# Electron affinity, ionisation energy and mean nearest-neighbour distance for a set of sheets that contain scandium

Listed are 14 sheets that contain scandium together with their electron affinity, ionisation energy and mean nearest-neighbour distance. The values were calculated in VASP 6.6.1 with PBE+D3(BJ).

| crystal | form | electron affinity (eV) | ionisation energy (eV) | mean nearest-neighbour distance (Å) |
|---|---|---|---|---|
| ScInS3 | single layer | 5.77 | 6.52 | 2.510 |
| ScGaS3 | single layer | 5.60 | 6.84 | 2.337 |
| Sc2Te2Se | single layer | 4.98 | 5.10 | 2.820 |
| Sc4Te3Se3 | 2 layers | 4.93 | 5.39 | 2.706 |
| ScAsS3 | single layer | 4.92 | 6.28 | 2.388 |
| Sc2Te3 | 2 layers | 4.84 | 5.13 | 2.861 |
| ScSbTe3 | single layer | 4.78 | 5.19 | 2.925 |
| ScAgBr4 | single layer | 4.61 | 5.95 | 2.680 |
| ScSbTe2Se | single layer | 4.54 | 4.74 | 2.883 |
| ScBiS3 | single layer | 4.38 | 6.51 | 2.545 |
| ScCl3 | 4 layers | 4.33 | 8.05 | 2.492 |
| Sc2Sb2Te3S3 | single layer | 4.21 | 5.09 | 2.654 |
| ScAgP2S6 | 2 layers | 4.16 | 6.10 | 2.158 |
| Sc2CdSe4 | parallel, Se over Sc | 4.12 | 5.45 | 2.555 |

In general, a higher ionisation energy goes together with a smaller mean nearest-neighbour distance in this set, although the relation is not strict. One departure from this pattern concerns ScInS3 and ScAgP2S6. The ionisation energy of ScInS3 is higher (6.52 eV against 6.10 eV), while its mean nearest-neighbour distance is larger (2.510 Å against 2.158 Å). The same departure is seen for ScSbTe3 relative to Sc2Sb2Te3S3: with 5.19 eV against 5.09 eV, ScSbTe3 has the higher ionisation energy, and yet its mean nearest-neighbour distance (2.925 Å) is larger than that of Sc2Sb2Te3S3 (2.654 Å).